**Calculated density of states near the Fermi level and change in volume per atom across point defects in crystals that contain tellurium**

This table gives the density of states near the Fermi level and change in volume per atom of 12 point defects in crystals that contain tellurium. Every value was computed with r2SCAN using GPAW.

```json
[
  {"crystal": "Ti4TeS3", "crystal structure": "P-6m2", "defect": "25% W", "DOS within 0.4 eV of the Fermi level (states/eV per atom)": 0.76, "change in volume (%)": -1.411},
  {"crystal": "ScTe", "crystal structure": "P6_3/mmc", "defect": "25% W", "DOS within 0.4 eV of the Fermi level (states/eV per atom)": 0.62, "change in volume (%)": -2.624},
  {"crystal": "Zr6NiTe2", "crystal structure": "P-62m", "defect": "16.7% Hf", "DOS within 0.4 eV of the Fermi level (states/eV per atom)": 0.60, "change in volume (%)": -0.625},
  {"crystal": "RhTe2", "crystal structure": "Pa-3", "defect": "I-doped, cell of 24 atoms", "DOS within 0.4 eV of the Fermi level (states/eV per atom)": 0.60, "change in volume (%)": 1.017},
  {"crystal": "ReMoTe2S2", "crystal structure": "Imm2", "defect": "25% P", "DOS within 0.4 eV of the Fermi level (states/eV per atom)": 0.51, "change in volume (%)": 0.077},
  {"crystal": "PtBiTe", "crystal structure": "P2_13", "defect": "12.5% W", "DOS within 0.4 eV of the Fermi level (states/eV per atom)": 0.45, "change in volume (%)": -0.849},
  {"crystal": "GaIn2Te3", "crystal structure": "P-3m1", "defect": "Sn-doped, cell of 24 atoms", "DOS within 0.4 eV of the Fermi level (states/eV per atom)": 0.43, "change in volume (%)": 2.257},
  {"crystal": "RuTe2", "crystal structure": "Pa-3", "defect": "25% In", "DOS within 0.4 eV of the Fermi level (states/eV per atom)": 0.41, "change in volume (%)": 9.266},
  {"crystal": "GaInTe2", "crystal structure": "R-3m", "defect": "12.5% As", "DOS within 0.4 eV of the Fermi level (states/eV per atom)": 0.33, "change in volume (%)": -3.326},
  {"crystal": "PdPtTe2Se2", "crystal structure": "Pm", "defect": "P-doped, cell of 24 atoms", "DOS within 0.4 eV of the Fermi level (states/eV per atom)": 0.31, "change in volume (%)": -1.598},
  {"crystal": "Ga3Te4", "crystal structure": "Fd-3m", "defect": "16.7% Zn", "DOS within 0.4 eV of the Fermi level (states/eV per atom)": 0.20, "change in volume (%)": -1.442},
  {"crystal": "Re3MoTe4S4", "crystal structure": "R3m", "defect": "Br-doped, cell of 24 atoms", "DOS within 0.4 eV of the Fermi level (states/eV per atom)": 0.19, "change in volume (%)": 0.566}
]
```

In this set, knowing the change in volume per atom of a crystal says little about its density of states near the Fermi level.